### Mean nearest-neighbour distance and work function for a set of films that contain silicon

We report here the mean nearest-neighbour distance and work function of 12 films that contain silicon, each calculated with PBEsol in VASP.

| crystal | crystal structure | film | mean nearest-neighbour distance (Å) | work function (eV) |
|---|---|---|---|---|
| ZrHfSi2(110) | P4/mmm | 8.0 Å | 2.62 | 4.620 |
| NbSiAs(100) | P4/nmm | 6.9 Å | 2.56 | 4.532 |
| NbSi2(0001) | P6_222 | 4.4 Å | 2.54 | 4.402 |
| Zr2Hf3Si10(001) | – | 9 Å, Zr at the surface | 2.52 | 4.315 |
| TiNbSi4(110) | F222 | 8.3 Å | 2.50 | 4.259 |
| Pd2SiGe(100) | P2_1 | 9.8 Å | 2.47 | 4.593 |
| Ru2SiGe(100) | P2_1 | 9.5 Å | 2.43 | 4.672 |
| Ir3SiGe2(001) | – | 9 Å, Si at the surface | 2.41 | 4.800 |
| Fe2Co5Ni2Si(110) | P4/mmm | 5.2 Å | 2.36 | 4.856 |
| NiMoSi(110) | half-Heusler | 5.9 Å | 2.35 | 4.812 |
| NiSi(110) | P2_13 | 9.5 Å | 2.30 | 4.778 |
| Si2C3(001) | – | 8 Å, Si at the surface | 1.65 | 5.348 |

With few exceptions, the mean nearest-neighbour distance is smaller where the work function is larger. One departure from this trend involves ZrHfSi2(110) and TiNbSi4(110): although the work function of ZrHfSi2(110) is larger (4.620 eV versus 4.259 eV), its mean nearest-neighbour distance, 2.62 Å, is larger than that of TiNbSi4(110), 2.50 Å. Among the crystals listed, the largest mean nearest-neighbour distance is found for ZrHfSi2(110), at 2.62 Å, while Si2C3(001) has the smallest, at 1.65 Å.